## Calculated band gap, effective electron mass and effective hole mass of crystals that contain antimony

Calculations with r2SCAN+rVV10 in VASP 6.6.1 gave the band gap, effective electron mass and effective hole mass of the 14 crystals that contain antimony shown below. The structures used here are those obtained by relaxation with r2SCAN+D3(BJ). The mean atomic mass is not a computed result. It follows from the chemical formula.

| crystal | structure | band gap (eV) | electron mass (mₑ) | mean atomic mass (u) | hole mass (mₑ) |
|---|---|---|---|---|---|
| Bi4Sb4TeSe5S6 | Pm | 0.3 | 0.2 | 102 | 0.5 |
| BiSbTe2Se | P2_1/m | 0.3 | 0.1 | 133 | 0.1 |
| Bi2Sb2TeSe2S3 | Pm | 0.5 | 0.2 | 104 | 0.5 |
| BiSb3Te2Se4 | Cm | 0.6 | 0.1 | 115 | 0.4 |
| Bi4Sb4Te5SeS6 | Pm | 0.7 | 0.3 | 112 | 1.6 |
| ScBiSb2Te6 | R3m | 0.7 | 0.2 | 126 | 0.3 |
| BiSbTeSe2 | R3m | 0.8 | 0.2 | 123 | 0.3 |
| CuSbP2Se6 | C2 | 1.1 | 0.6 | 72 | 0.6 |
| Bi5Sb3Se12 | Pm | 1.1 | 0.4 | 118 | 1.4 |
| AuSbP2Se6 | C2 | 1.2 | 0.7 | 85 | 0.8 |
| NaSbP2Se6 | C2 | 1.4 | 0.7 | 68 | 1.0 |
| SbSCl | Pnma | 1.8 | 0.7 | 63 | 0.7 |
| SbSBr | Pnma | 1.9 | 0.4 | 78 | 0.7 |
| Ge3Sb2O9 | P6_3/m | 3.5 | 1.1 | 43 | 1.5 |

- A larger effective electron mass generally goes with a larger effective hole mass.
- SbSCl and Bi4Sb4Te5SeS6 depart from this. SbSCl has the larger effective electron mass (0.7 mₑ against 0.3 mₑ), yet its effective hole mass is smaller (0.7 mₑ against 1.6 mₑ).
- For the 7 entries that contain tellurium, the mean effective hole mass comes to 0.5 mₑ. For the rest it is 1.0 mₑ.